I calculated the ionisation energy and surface energy of 20 films with (100) faces with PBE. The program used was the unnamed code. The results are collected in the table.

```
crystal          crystal structure    film  ionisation energy (eV)  surface energy (J/m²)
SiGeN2O(100)                  P2_1   9.7 Å                    6.73                   1.59
ZrO2(100)                 P4_2/nmc   5.4 Å                    4.95                   1.57
In5AsN4(100)                  Imm2   5.5 Å                    4.93                   0.91
SrCaTi2O6(100)               I-42m   8.2 Å                    6.07                   0.88
Zn2CdO3(100)                Cmc2_1   5.1 Å                    6.37                   0.85
MgZn3Cd2O6(100)                 C2   5.1 Å                    5.53                   0.81
AlGa2P3(100)                  Imm2  11.7 Å                    5.47                   0.81
HfGeO4(100)                   Cmmm  13.2 Å                    7.81                   0.77
LaAgSO(100)                 P4/nmm   8.2 Å                    4.09                   0.75
Ta2O5(100)                    Cmmm   9.7 Å                    6.13                   0.70
VMnO4(100)                  Pmn2_1   5.7 Å                    5.82                   0.54
In2O3(100)                    C2/m  19.3 Å                    6.49                   0.50
AlIn2SbP2(100)                Imm2  10.5 Å                    4.91                   0.49
Au4N3F3(100)                    C2  13.4 Å                    5.84                   0.48
CoCu2O3(100)                  Pmmn   3.8 Å                    5.85                   0.42
GaIn4Sb5(100)                I-4m2   7.0 Å                    4.56                   0.40
GaCuS2(100)                 Pmn2_1   3.8 Å                    5.18                   0.23
Li3PSe2S2(100)             P-42_1m  12.3 Å                    5.93                   0.21
Nb2S5(100)                      C2  11.7 Å                    6.30                   0.13
Sc2GeTe3Se(100)               Imm2  11.6 Å                    4.81                   0.07
```

I could not find a clear trend between the surface energy and the ionisation energy in this table.